**Table of net spin moments per atom: crystals that contain iron**

For 8 crystals that contain iron, the net spin moments per atom below were computed with PW91 using FLEUR MaX-R8.1. Each structure was first relaxed with PBEsol. Unlike the other columns, the mean atomic mass is fixed by the formula.

| crystal | net moment per atom (μB) | mean atomic mass (u) |
|---|---|---|
| Fe3Pd (R-3m) | 2.1 | 68.5 |
| FeGe (zinc blende) | 0.9 | 64.2 |
| FeGe (P2_13) | 0.5 | 64.2 |
| LiGa4Fe6 (R-3m) | 1.0 | 56.4 |
| MnFeNi5Pt (Amm2) | 1.2 | 74.9 |
| MnFe2Ni5Pd4 (Pmm2) | 1.2 | 73.8 |
| FeNi3 (Cu3Au type) | 1.2 | 58.0 |
| FeNi4Pt3 (I4/mmm) | 0.8 | 109.5 |

The net spin moment per atom is largest for Fe3Pd, at 2.1 μB, and smallest for FeGe (P2_13), at 0.5 μB. These data show no clear trend of net spin moment per atom with mean atomic mass.